For each of 8 crystals of space group P3m1, the table shows the lattice parameter a and minimum direct gap. These figures were computed with revPBE+D3(BJ), using VASP.

\begin{tabular}{lrr}
\hline
crystal & a (Å) & minimum direct gap (eV) \\
\hline
Li2BrCl & 3.953 & 5.558 \\
MgZnO2 & 3.275 & 1.858 \\
Al2Ga3InP6 & 3.880 & 1.378 \\
BaAlSiH & 4.277 & 1.231 \\
CaZn5O6 & 3.336 & 0.948 \\
Al2Ga3InN6 & 3.205 & 0.830 \\
Al2Ga3InAs6 & 4.043 & 0.350 \\
SiGe3 & 3.962 & 0.312 \\
\hline
\end{tabular}

The minimum direct gap does not follow the lattice parameter a in any consistent way here. Consider Al2Ga3InN6 0.830 eV, Al2Ga3InP6 1.378 eV, Al2Ga3InAs6 0.350 eV. Going down the group, the minimum direct gap changes without a single direction.